Computed elastic constant C33, minimum optical phonon frequency and transverse speed of sound across a set of crystals of space group R-3m

The table below lists the elastic constant C33, minimum optical phonon frequency and transverse speed of sound of 10 crystals of space group R-3m, all calculated with PET-MAD-S 1.6 in UPET 0.3.1.

| crystal | C33 (GPa) | min. optical phonon at Γ (cm⁻¹) | transverse speed of sound (km/s) |
|---|---|---|---|
| ZrMoSi2 | 194 | 157.8 | 3.1 |
| TaVSi2 | 193 | 156.2 | 3.0 |
| LiNbP2 | 86 | 145.1 | 2.9 |
| YGaN2 | 351 | 95.4 | 3.0 |
| Sc2Ga2InN5 | 447 | 87.3 | 4.2 |
| Zr2HfAl2N5 | 491 | 78.2 | 4.2 |
| YHf2 | 135 | 72.7 | 2.1 |
| ScInTe2 | 58 | 53.7 | 2.1 |
| CsLaTe2 | 39 | 53.3 | 1.7 |
| Zr2Nb3N5 | 310 | -80.0 | 3.5 |

Here the minimum optical phonon frequency and the transverse speed of sound appear to be largely unrelated. Splitting the table into the 4 crystals that contain nitrogen and the rest gives mean values of minimum optical phonon frequency of 45.2 cm⁻¹ and 106.5 cm⁻¹, respectively. In the table of phonon frequencies, imaginary modes are listed as negative values. Their presence shows that the structure, as given, is not stable.